The formation energy and density of states near the Fermi level of 8 crystals that contain niobium were calculated with GPAW at the r2SCAN level and are collected in the table. Unlike the other columns, the mean atomic mass comes straight from the formula rather than from the calculations.

```
crystal	structure	mean atomic mass (u)	formation energy (eV/atom)	DOS within 0.2 eV of the Fermi level (states/eV per atom)
NbRe3	Cmmm	163	0.06	0.9
Ti2NbVN4	Cmmm	37	-1.51	0.5
TiTaNb2Ru4	Amm2	102	-0.42	0.9
TiNbCu2	P4mm	67	-0.02	0.5
Nb2Cd3Sb4	P-43m	112	0.19	0.7
Nb2VCN2	P3m1	46	-0.94	0.5
NbMoCN	P4/mmm	54	-0.49	0.5
TiTaNbC3	P3m1	60	-0.85	0.3
```

In most cases a crystal with a higher formation energy also has a higher mean atomic mass. Not every pair fits. TiNbCu2 has a formation energy of −0.02 eV/atom and TiTaNb2Ru4 one of −0.42 eV/atom, yet the mean atomic mass of TiNbCu2 (67 u) is lower than that of TiTaNb2Ru4 (102 u). At the top end, Nb2Cd3Sb4 reaches a formation energy of 0.19 eV/atom, and at the bottom end Ti2NbVN4 has −1.51 eV/atom. The mean formation energy is −0.98 eV/atom for the 3 crystals that contain nitrogen and −0.21 eV/atom for the others.